**Worked example: mean nearest-neighbour distance and density of crystals that contain scandium**

Here are 13 crystals that contain scandium together with their mean nearest-neighbour distance and density. These values are calculated, not measured: the method is MACE-MPA-0, and the program is MACE. Note the difference in kind here: the mean atomic mass comes from the formula alone, not from the calculations.

| crystal | mean nearest-neighbour distance (Å) | density (g/cm³) | mean atomic mass (u) |
|---|---|---|---|
| ScNiPt4 (Cmmm) | 2.6155 | 14.548 | 147.33 |
| ScPbSe2I (I-4m2) | 2.8171 | 4.991 | 107.40 |
| ScHf4AlN2 (P-6m2) | 2.4493 | 10.218 | 101.74 |
| ScCuTe2 (P3m1) | 2.6655 | 5.744 | 90.93 |
| ScPd (CsCl type) | 2.8701 | 6.906 | 75.69 |
| LaSc2BiO6 (R32) | 2.1570 | 6.528 | 53.38 |
| YScInN3 (P3m1) | 2.3407 | 6.138 | 48.45 |
| ScTaO4 (P2/c) | 1.9663 | 6.700 | 48.32 |
| ScGaCu2S4 (I-42m) | 2.3441 | 3.782 | 46.25 |
| ScNi2Si2 (I4/mmm) | 2.4113 | 5.189 | 43.70 |
| Sc2AlInN4 (Pmmm) | 2.1740 | 5.323 | 35.97 |
| Sc2SO2 (I4/mmm) | 2.2610 | 3.640 | 30.79 |
| ScTiN2 (Pmmn) | 2.1501 | 4.812 | 30.21 |

The mean nearest-neighbour distance ranges from 1.9663 Å for ScTaO4 up to 2.8701 Å for ScPd. Now compare mean nearest-neighbour distance with mean atomic mass. On the whole, the crystals with a larger mean nearest-neighbour distance are also the ones whose mean atomic mass is higher. Compare ScNi2Si2 and LaSc2BiO6. ScNi2Si2 has the larger mean nearest-neighbour distance, 2.4113 Å against 2.1570 Å. But its mean atomic mass, 43.70 u, is lower than the 53.38 u of LaSc2BiO6.

Whether every crystal here can actually be made is not something these calculations show. Some of them are known only on paper.